Below are minimum optical phonon frequency and density of 14 crystals of four elements. All values come from PBE calculations run in the unnamed plane-wave code.

| crystal | structure | min. optical phonon at Γ (cm⁻¹) | density (g/cm³) |
|---|---|---|---|
| VMnB2O6 | R-3 | 202.44 | 3.98 |
| TaNb3As2P2 | Cm | 126.98 | 8.29 |
| HfPdWSi | Pmmm | 88.80 | 12.78 |
| ZrTi2VSi4 | Pmm2 | 84.24 | 4.69 |
| InCuAgSn | Pm | 39.89 | 7.98 |
| Al3GaIn2P6 | P3m1 | 39.74 | 3.46 |
| CdPb2TeSe2 | Immm | 26.43 | 7.62 |
| CsLuTi2O6 | Amm2 | 17.05 | 6.10 |
| ZnCdSiO4 | Pmma | -32.38 | 5.63 |
| CsGaBrF2 | Imm2 | -35.08 | 3.50 |
| GaCuAsCl | I2_12_12_1 | -38.34 | 4.36 |
| Ti2Pb2P3Cl3 | P-6m2 | -75.81 | 5.53 |
| TiAlBi2O6 | P4/mmm | -123.17 | 8.30 |
| Y2ScBN4 | I4/mmm | -487.78 | 4.76 |

Across these entries the minimum optical phonon frequency and the density vary without a clear pattern between them. Where the table gives a negative frequency, the mode is imaginary. This form of the structure is thus not stable.